### The volume per atom and maximum zone-centre phonon frequency without LO shift of crystals of space group I4/mcm

Using PBEsol in the unnamed code, we obtain the volume per atom and maximum zone-centre phonon frequency without LO shift of 13 crystals of space group I4/mcm. The table below lists the results.

| crystal | volume per atom (Å³) | max. phonon at Γ, no LO shift (cm⁻¹) |
|---|---|---|
| YAlO3 | 9.98 | 786.57 |
| Al2Cu | 14.45 | 325.11 |
| Al5Ru | 16.39 | 449.89 |
| Al5Pd | 16.71 | 423.37 |
| CoSn2 | 17.74 | 230.52 |
| Zr2Fe | 17.96 | 254.37 |
| GaAuTe2 | 23.20 | 194.11 |
| Th2Ge | 26.73 | 172.65 |
| Th2Ag | 26.77 | 159.66 |
| AlInTe2 | 28.89 | 329.48 |
| InTe | 30.59 | 182.79 |
| KInTe2 | 33.25 | 183.75 |
| RbInTe2 | 35.28 | 182.55 |

The maximum zone-centre phonon frequency without LO shift ranges from 159.66 cm⁻¹ for Th2Ag to 786.57 cm⁻¹ for YAlO3. Where the volume per atom is larger, the maximum zone-centre phonon frequency without LO shift is mostly lower. The tendency does not hold for AlInTe2 and CoSn2. With 28.89 Å³ against 17.74 Å³, AlInTe2 has the larger volume per atom, yet its maximum zone-centre phonon frequency without LO shift is higher: 329.48 cm⁻¹ against 230.52 cm⁻¹. Averaged over the 5 crystals that contain aluminium, the maximum zone-centre phonon frequency without LO shift is 462.88 cm⁻¹, compared with 195.05 cm⁻¹ for the rest.